I ran PET-OMAD-S+D3(BJ) calculations in UPET for 10 crystals that contain aluminium, and the table gives the formation energy and shear modulus that came out of them.

| crystal | structure | formation energy (eV/atom) | shear modulus (GPa) |
|---|---|---|---|
| Al2SbAs | F-43m | -0.161 | 31.18 |
| Al2GaInSb4 | P1 | -0.021 | 25.53 |
| AlB5P6 | P-6m2 | 0.414 | 40.81 |
| Al4As3P | Amm2 | -0.392 | 37.16 |
| YSc2AlN4 | Cm | -1.857 | 134.36 |
| Al2GaIn3Sb6 | Cm | 0.000 | 23.56 |
| Y2Al2Ga3N7 | R3m | -0.971 | 115.16 |
| YSc2AlN4 | Cccm | -1.792 | 143.81 |
| AlIn2As3 | C222_1 | -0.201 | 26.98 |
| AlGa5As4P2 | R3 | -0.309 | 39.14 |

On the whole, the formation energy is lower where the shear modulus is higher, though not in every case. The tendency does not hold for AlB5P6 and AlIn2As3. The shear modulus of AlB5P6 is 40.81 GPa and that of AlIn2As3 is 26.98 GPa, but the formation energy of AlB5P6, 0.414 eV/atom, is higher than the -0.201 eV/atom of AlIn2As3. The shear modulus ranges from 23.56 GPa for Al2GaIn3Sb6 to 143.81 GPa for YSc2AlN4 (Cccm). The mean shear modulus is 131.11 GPa for the 3 crystals that contain yttrium and 32.05 GPa for all other crystals here.